# Calculated values of density, volume per atom and formation energy for crystals of space group Pnma that contain oxygen

The following table reports calculated density, volume per atom and formation energy for 15 crystals of space group Pnma that contain oxygen, obtained with SevenNet-l3i5 in SevenNet. The mean atomic mass is included for reference and is fixed by the formula, independent of the calculations.

```
crystal,density (g/cm³),mean atomic mass (u),volume per atom (Å³),formation energy (eV/atom)
Li2HIO,2.64,31.6,19.8,-1.48
ZnSnO3,6.70,46.4,11.5,-1.48
CaCO3,2.58,20.0,12.9,-2.28
InBiO3,8.70,74.4,14.2,-1.37
GdScO3,6.49,50.0,12.8,-3.51
La2S2O,5.09,71.6,23.3,-2.69
SrHfO3,7.51,62.8,13.9,-3.40
Al2SnO5,4.33,31.6,12.1,-2.38
HfSO5,4.29,41.5,16.0,-2.28
Ti2O3,5.19,28.7,9.2,-2.85
CuAsO,5.75,51.5,14.9,-0.34
BaCO3,3.74,39.5,17.5,-2.25
CaTiO3,3.94,27.2,11.5,-3.15
PbSO3,6.15,57.5,15.5,-1.30
MgGeO3,5.04,29.0,9.6,-2.03
```

The highest density in the table belongs to InBiO3 (8.70 g/cm³) and the lowest density to CaCO3 (2.58 g/cm³). In general, the mean atomic mass increases with the density, so that a higher density mostly goes along with a higher mean atomic mass. Comparing ZnSnO3 and La2S2O shows a deviation from this behaviour, since ZnSnO3 combines a higher density (6.70 g/cm³ against 5.09 g/cm³) with a mean atomic mass that is lower (46.4 u against 71.6 u). La2S2O has the heavier atoms, yet it is less dense than ZnSnO3. The reason is the volume per atom, 23.3 Å³ for La2S2O and 11.5 Å³ for ZnSnO3, which rises by more than the mass does, and density is simply the mean atomic mass divided by this volume. A comparison of La2S2O and MgGeO3 reveals a clear difference in mean atomic mass (71.6 u and 29.0 u) despite nearly equal values of the density (5.09 g/cm³ and 5.04 g/cm³).